Point defects in crystals that contain lead: defect formation energy and maximum shift of a host atom

Here we give the defect formation energy and maximum shift of a host atom of 12 point defects in crystals that contain lead. The values come from PET-OMat-S calculations in UPET 0.3.1.

```
crystal,crystal structure,defect,defect formation energy (eV),max. shift of a host atom (Å)
PbSnS2,Amm2,"Pb-on-S antisite (5-fold site), cell of 24 atoms",2.297,0.178
KPb2,cubic Laves,"Pb interstitial, cell of 25 atoms",1.212,1.382
Sn2Pb5Se3S4,Imm2,"H interstitial, cell of 29 atoms",1.413,0.366
Si5PbC6,P3m1,"Pb-on-Si antisite (site 5 of 5), cell of 36 atoms",3.938,0.370
CaPb3,Cu3Au type,"Ca vacancy, cell of 31 atoms",1.604,0.106
Sn2Pb3Se2S3,R3m,"Sn-on-Se antisite (site 1 of 2), cell of 30 atoms",2.245,0.093
TiPbBi2O6,R3,"Li interstitial, cell of 31 atoms",-1.053,0.645
PbS,I4/mmm,"S vacancy, +2.25% biaxial strain in the (001) plane, cell of 31 atoms",1.173,0.043
SnPb4S5,Immm,"S vacancy (site 3 of 3), cell of 29 atoms",2.123,0.201
Si2PbC3,P3m1,"C vacancy (site 4 of 6), cell of 35 atoms",3.247,0.143
Pb5SeS4,C2/m,"S-on-Pb antisite (next to 4 S and 2 Se), cell of 30 atoms",2.422,0.308
CdPbTeSe,R3m,"Se-on-Te antisite, +3% biaxial strain in the (0001) plane, cell of 28 atoms",-0.323,0.246
```

- The defect formation energy ranges from -1.053 eV for the Li interstitial in TiPbBi2O6 to 3.938 eV for the Pb-on-Si antisite in Si5PbC6.
- Knowing the maximum shift of a host atom of a crystal here does not tell us much about its defect formation energy.
- The H interstitial in Sn2Pb5Se3S4 and the Pb-on-Si antisite in Si5PbC6 are close in maximum shift of a host atom, with 0.366 Å and 0.370 Å. In defect formation energy they are far apart, at 1.413 eV and 3.938 eV.

We treat the defects as neutral. Atoms are exchanged with the pure elements in the energies given.